In this section we look at 9 point defects in crystals that contain tellurium, whose change in volume per atom and substitution energy were calculated with rev-vdW-DF2 in Quantum ESPRESSO and are given in the table below.

```
crystal     crystal structure                                                               defect  change in volume (%)  substitution energy (eV)
TiMoTe2S2               P-6m2                                           In-doped, cell of 24 atoms                 4.374                     3.266
HfWTe3S                  P3m1                                           Ta-doped, cell of 24 atoms                −1.522                     1.191
GeSb4Te7                P-3m1                                           Bi-doped, cell of 36 atoms                −0.500                     0.947
MoTeSe                  P-3m1  P-doped, +1.2% biaxial strain in the (0001) plane, cell of 24 atoms                −1.872                     0.300
NbMoTe2Se2               P3m1                                            V-doped, cell of 24 atoms                −0.113                    −0.035
MoTe2                P6_3/mmc                                           Cl-doped, cell of 24 atoms                −1.406                    −0.225
WMoTe2Se2               P-6m2                                            V-doped, cell of 24 atoms                −0.999                    −0.501
Mo4Te5S3                 P3m1                                           Se-doped, cell of 36 atoms                −0.858                    −0.756
TiTe2               CdI2 type                                           Cl-doped, cell of 27 atoms                −0.505                    −1.183
```

Of the crystals in the table, In-doped TiMoTe2S2 has the largest change in volume per atom, 4.374 %, and P-doped MoTeSe the smallest, −1.872 %. For these crystals, knowing the change in volume per atom tells us little about the substitution energy, since the two are not clearly related here. A similar change in volume per atom does not guarantee a similar substitution energy. For Bi-doped GeSb4Te7 and Cl-doped TiTe2 the change in volume per atom is −0.500 % and −0.505 %, but the substitution energy is 0.947 eV and −1.183 eV. The defect energies are for neutral defects, with atoms exchanged with the pure elements.